**Crystals of space group Imm2: shear modulus, volume per atom and formation energy**

This update covers 14 crystals of space group Imm2, with the shear modulus, volume per atom and formation energy of each calculated with PBEsol in VASP.

\begin{tabular}{lrrr}
\hline
crystal & shear modulus (GPa) & volume per atom (Å³) & formation energy (eV/atom) \\
\hline
Al4BSb5 & 33.0 & 26.80 & 0.0645 \\
AgSi2P3 & 41.1 & 19.10 & -0.1292 \\
Hg3Te2Se & 14.2 & 32.63 & -0.1590 \\
TaNbC2 & 127.6 & 11.34 & -0.2303 \\
Ga3AsN2 & 70.2 & 14.43 & -0.3018 \\
AlGa2As3 & 41.7 & 22.77 & -0.3510 \\
In2B3N5 & 119.3 & 8.90 & -0.3640 \\
Cd3Te2Se & 14.6 & 32.11 & -0.4325 \\
Zn3Te2Se & 25.2 & 26.00 & -0.4765 \\
TiWAs2 & 91.7 & 16.08 & -0.5172 \\
MgHg2S3 & 16.3 & 24.42 & -0.5810 \\
ZnCd4Se2S3 & 18.8 & 24.81 & -0.6144 \\
AlGaTeS2 & 20.0 & 24.98 & -0.7108 \\
Mg3SeS2 & 17.2 & 23.67 & -1.3429 \\
\hline
\end{tabular}

The shear modulus ranges from 14.2 GPa for Hg3Te2Se up to 127.6 GPa for TaNbC2. On the whole, the shear modulus goes down as the volume per atom goes up, although some crystals may not fit the trend. Compare Al4BSb5 with MgHg2S3. The volume per atom is larger for Al4BSb5 (26.80 Å³ against 24.42 Å³), but the shear modulus of Al4BSb5 is higher (33.0 GPa against 16.3 GPa). Splitting the table, we find a mean shear modulus of 18.0 GPa for the 5 crystals that contain selenium and 62.3 GPa for the others. The series Zn3Te2Se 25.2 GPa, Cd3Te2Se 14.6 GPa, Hg3Te2Se 14.2 GPa changes one element down a group, and the shear modulus goes down every time.